## Calculated volume per atom and elastic constant C33 of crystals of space group P6_3/mmc

The table lists the volume per atom and elastic constant C33 of 10 crystals of space group P6_3/mmc, calculated with PET-OMat-S in UPET 0.3.1.

```
crystal  volume per atom (Å³)  C33 (GPa)
Ti2AlN                 13.266        287
SrLi4                  27.302         22
HfNb2C                 16.348        271
AlAuS2                 19.893        306
Ta3C2                  13.431        413
ZrWN2                  11.161        633
CrNiGe                 12.774        106
RuWN2                  10.204        487
Y                      32.328         69
MgCuP                  15.649        119
```

Where the volume per atom is larger, the elastic constant C33 is mostly lower. AlAuS2 and CrNiGe run against the tendency. AlAuS2 has the larger volume per atom, 19.893 Å³ against 12.774 Å³, yet the higher elastic constant C33, 306 GPa against 106 GPa. Crystals that contain nitrogen (3 in the table) average 11.544 Å³ in volume per atom, the remaining ones 19.675 Å³. The volume per atom ranges from 10.204 Å³ for RuWN2 to 32.328 Å³ for Y.